**Computed density, band gap and volume per atom for crystals that contain aluminium**

Table 1 lists the density, band gap and volume per atom of 13 crystals that contain aluminium. I calculated all values with LDA in VASP. Calculations with LDA usually underestimate volumes by a small amount, which leads to slightly overestimated densities. Calculations of this kind do not show whether all of these crystals can be made, and some of them exist only on paper.

<table>
<tr><th>crystal</th><th>density (g/cm³)</th><th>band gap (eV)</th><th>volume per atom (Å³)</th></tr>
<tr><td>ZrTaAlC (P6_3mc)</td><td>8.53</td><td>0.0</td><td>15.15</td></tr>
<tr><td>Nb2Al3Ir (P6_3/mmc)</td><td>8.46</td><td>0.0</td><td>15.02</td></tr>
<tr><td>TaNbAl2Se8 (C2/m)</td><td>6.33</td><td>0.0</td><td>20.96</td></tr>
<tr><td>GaAlN2 (R-3m)</td><td>5.98</td><td>2.4</td><td>8.65</td></tr>
<tr><td>AlIn3Sb3N (R3m)</td><td>5.91</td><td>0.0</td><td>26.37</td></tr>
<tr><td>AlInTe3 (P6_3/mmc)</td><td>5.75</td><td>0.0</td><td>30.32</td></tr>
<tr><td>AlGaIn2Se6 (P-6m2)</td><td>5.59</td><td>0.0</td><td>23.76</td></tr>
<tr><td>AlIn3As4 (P-43m)</td><td>5.34</td><td>0.2</td><td>26.08</td></tr>
<tr><td>Al2InN3 (Cm)</td><td>4.98</td><td>2.1</td><td>11.72</td></tr>
<tr><td>Al4AsN3 (Pm-3m)</td><td>4.34</td><td>0.6</td><td>10.75</td></tr>
<tr><td>Zn2AlAgS4 (I-42m)</td><td>4.21</td><td>1.9</td><td>19.41</td></tr>
<tr><td>Al2O3 (R-3)</td><td>3.85</td><td>6.1</td><td>8.79</td></tr>
<tr><td>Al2Ga2InP5 (Imm2)</td><td>3.69</td><td>1.3</td><td>20.82</td></tr>
</table>

The crystals GaAlN2 and Al2O3 have nearly the same volume per atom, 8.65 Å³ and 8.79 Å³, yet their band gaps differ clearly, 2.4 eV against 6.1 eV. Crystals with a larger volume per atom tend to have a smaller band gap, although the trend is not strict. The trend breaks down for AlIn3As4 relative to ZrTaAlC. Its volume per atom is larger, at 26.08 Å³ against 15.15 Å³, but its band gap is larger, at 0.2 eV against 0.0 eV.